**Computed bulk modulus, formation energy and Young's modulus for crystals that contain indium**

PET-OMAD-S+D3(BJ) calculations performed in UPET 0.3.1 provide the bulk modulus, formation energy and Young's modulus of the 19 crystals that contain indium collected here. No calculation is needed for the mean atomic mass, which follows from the composition given by the formula.

\begin{tabular}{lrrrrr}
\hline
crystal & structure & bulk modulus (GPa) & formation energy (eV/atom) & mean atomic mass (u) & Young's modulus (GPa) \\
\hline
Y2Al5InN8 & R-3m & 213.2 & -1.2400 & 34 & 355.19 \\
ScGa2In3N6 & C2/m & 207.5 & -0.3926 & 51 & 266.26 \\
YSc2InN4 & Cmmm & 193.9 & -1.5427 & 44 & 305.00 \\
Y2Sc3InN6 & C2/m & 191.2 & -1.7339 & 43 & 308.10 \\
LuInN2 & I4\_1/amd & 188.7 & -0.8525 & 79 & 301.18 \\
Al4GaInN6 & R3 & 188.5 & -1.1285 & 31 & 243.58 \\
Y5InN6 & C2/m & 169.7 & -1.6674 & 54 & 269.20 \\
AlGaIn4N6 & Pm & 152.4 & -0.3344 & 53 & 157.28 \\
ScIn2N3 & Cmc2\_1 & 144.2 & -0.6531 & 53 & 115.97 \\
Al3InAs2N2 & C2 & 115.0 & -0.5868 & 47 & 136.87 \\
Al3In5P4N4 & P3m1 & 101.0 & -0.1856 & 52 & 93.86 \\
Ga4InP5 & I-4m2 & 81.2 & -0.3191 & 55 & 104.86 \\
Al3GaInAs5 & Pm & 68.5 & -0.2828 & 64 & 85.14 \\
Al2In4B2Sb3As5 & Pm & 66.0 & 0.0812 & 80 & 75.51 \\
AlIn4As5 & R3m & 61.7 & -0.1576 & 86 & 69.54 \\
Al2In5SbAs6 & Imm2 & 59.9 & -0.1503 & 86 & 66.54 \\
Al3InSb2As2 & Fmm2 & 59.4 & -0.1363 & 74 & 72.47 \\
Ga4InSb3As2 & I-4m2 & 56.4 & -0.0944 & 91 & 66.03 \\
GaIn2Sb2As & Imm2 & 51.6 & -0.0421 & 103 & 57.46 \\
\hline
\end{tabular}

A higher Young's modulus is, for most entries, accompanied by a higher bulk modulus. One exception concerns Y2Sc3InN6 and ScGa2In3N6. The Young's modulus is higher for Y2Sc3InN6 (308.10 GPa) than for ScGa2In3N6 (266.26 GPa), whereas the bulk modulus is lower for Y2Sc3InN6 (191.2 GPa) than for ScGa2In3N6 (207.5 GPa).

With 355.19 GPa, Y2Al5InN8 has the highest Young's modulus of all entries, whereas the Young's modulus of GaIn2Sb2As, 57.46 GPa, is the lowest. Separating the 4 crystals that contain yttrium from the others gives mean Young's moduli of 309.37 GPa and 127.50 GPa, respectively.